### Change in volume per atom, maximum gap near the Fermi level and distance to the site's neighbours of point defects in crystals that contain oxygen

For 7 point defects in crystals that contain oxygen, we compute the change in volume per atom, maximum gap near the Fermi level and distance to the site's neighbours with PBE, using VASP, and collect the results in the table below.

\begin{tabular}{lrrrrr}
\hline
crystal & crystal structure & defect & change in volume (\%) & max. gap near the Fermi level (eV) & mean distance to neighbours (Å) \\
\hline
GaPO4 & I-4 & As-doped, cell of 30 atoms & 1.74 & 4.12 & 1.72 \\
LaYO3 & P3m1 & 25\% Ti, −1.2\% biaxial strain in the (0001) plane & 1.06 & 2.85 & 1.90 \\
ZrO2 & P2\_1/c & N-doped, cell of 24 atoms & 0.63 & 2.79 & 2.25 \\
ZnCdW2O8 & P2 & 12.5\% N & 3.20 & 1.72 & 2.23 \\
BaSrTi2O6 & I4mm & Nb-doped, cell of 30 atoms & 0.12 & 1.70 & 2.00 \\
KNbO3 & R3m & W-doped, cell of 35 atoms & -3.05 & 1.56 & 1.96 \\
MgZn3O4 & Pm-3m & Li-doped, cell of 32 atoms & -1.30 & 1.37 & 2.18 \\
\hline
\end{tabular}

Of all the crystals here, ZnCdW2O8 with 12.5% N shows the largest change in volume per atom, at 3.20 %, while W-doped KNbO3 shows the smallest change in volume per atom, at -3.05 %. The maximum gap near the Fermi level and the change in volume per atom mostly rise together: a larger maximum gap near the Fermi level usually comes with a larger change in volume per atom.

Compared with ZnCdW2O8 with 12.5% N, LaYO3 with 25% Ti goes against the trend. It has a larger maximum gap near the Fermi level, 2.85 eV instead of 1.72 eV, and still its change in volume per atom of 1.06 % is smaller than the 3.20 % of ZnCdW2O8 with 12.5% N. The maximum gap near the Fermi level is almost the same for ZnCdW2O8 with 12.5% N (1.72 eV) and Nb-doped BaSrTi2O6 (1.70 eV). Their changes in volume per atom, 3.20 % and 0.12 %, are clearly different.